The table lists the minimum optical phonon frequency and density of 13 crystals of space group I4/mmm, calculated with PET-MAD-S 1.6 in UPET 0.3.1.

```
crystal     min. optical phonon at Γ (cm⁻¹)  density (g/cm³)
Li2SiN2                               191.8            1.657
Na2Li3F5                              −77.7            2.699
Al4CuMo                                29.9            4.234
Ca2HfSe4                              −76.2            4.912
CaCu2                                 132.5            5.161
BaCu2S2                                75.2            5.739
YRh2Si2                               143.2            7.173
TaNb2P3                              −148.4            7.724
LiHfGe                                 88.0            8.283
ZrHf2Ti2N5                             86.7            9.229
Lu2InN3                               111.7           10.827
V4Au5                                 −30.4           13.900
Hf2Au                                  84.4           15.142
```

In this table, the density and the minimum optical phonon frequency show no clear relation. Averaged over the 3 crystals that contain nitrogen, the minimum optical phonon frequency is 130.1 cm⁻¹, against 22.0 cm⁻¹ for the rest. At 191.8 cm⁻¹, the minimum optical phonon frequency of Li2SiN2 is the highest in the set, and at −148.4 cm⁻¹, that of TaNb2P3 is the lowest. In the phonon frequency table, a negative entry stands for an imaginary frequency, which means the structure is not stable as given.